**Calculated change in volume per atom and distance to the site's neighbours, iron-doped crystals**

Below are 9 iron-doped crystals with their change in volume per atom and distance to the site's neighbours. All values are calculated: PET-OMat-S, run in UPET.

```
crystal	crystal structure	defect	change in volume (%)	mean distance to neighbours (Å)
ZnO	zinc blende	Fe-doped, cell of 32 atoms	0.458	2.04
MgZnO2	P-4m2	Fe-doped, cell of 32 atoms	0.643	2.06
TaCo4Ir	F-43m	Fe-doped, cell of 24 atoms	0.237	2.35
HfCo2	cubic Laves	Fe-doped, cell of 24 atoms	0.362	2.41
Ga3InAs4	R3m	Fe-doped, cell of 32 atoms	-0.762	2.43
AlIn3As4	P-43m	Fe-doped, cell of 32 atoms	-1.901	2.44
TiNiSi2	Pmmm	Fe-doped, cell of 32 atoms	-0.033	2.60
Mn3Al10	P6_3/mmc	Fe-doped, cell of 26 atoms	-0.453	2.61
Al4CuPt	Cmme	Fe-doped, cell of 36 atoms	-0.272	3.03
```

Crystals with a larger distance to the site's neighbours mostly have a smaller change in volume per atom. One exception: Fe-doped Al4CuPt has a larger distance to the site's neighbours than Fe-doped AlIn3As4, 3.03 Å against 2.44 Å, but its change in volume per atom is larger, -0.272 % against -1.901 %. Averaged over the 3 crystals that contain aluminium, the change in volume per atom is -0.875 %. For the others it is 0.151 %.